We computed formation energy and lattice parameter a with rev-vdW-DF2 in VASP for 10 crystals of space group P-6m2 that contain sulfur, and the table gives the results.

| crystal | formation energy (eV/atom) | a (Å) |
|---|---|---|
| VMoS4 | -1.041 | 3.16 |
| ReWS4 | -0.671 | 3.18 |
| NbMoS4 | -1.111 | 3.24 |
| TaMoS4 | -1.103 | 3.25 |
| W2MoSnS8 | -0.715 | 3.27 |
| TiReS4 | -0.881 | 3.28 |
| HfWS4 | -1.164 | 3.34 |
| ZrMoS4 | -1.190 | 3.36 |
| HgPbS2 | -0.159 | 4.18 |
| CdPbS2 | -0.382 | 4.18 |

In this table, the formation energy and the lattice parameter a show no clear relation to each other. In the series VMoS4 3.16 Å, NbMoS4 3.24 Å, TaMoS4 3.25 Å, only one element changes, moving down its group, and the lattice parameter a rises at every step. Averaged over the 5 crystals that contain molybdenum, the lattice parameter a is 3.26 Å, compared with 3.63 Å for the rest.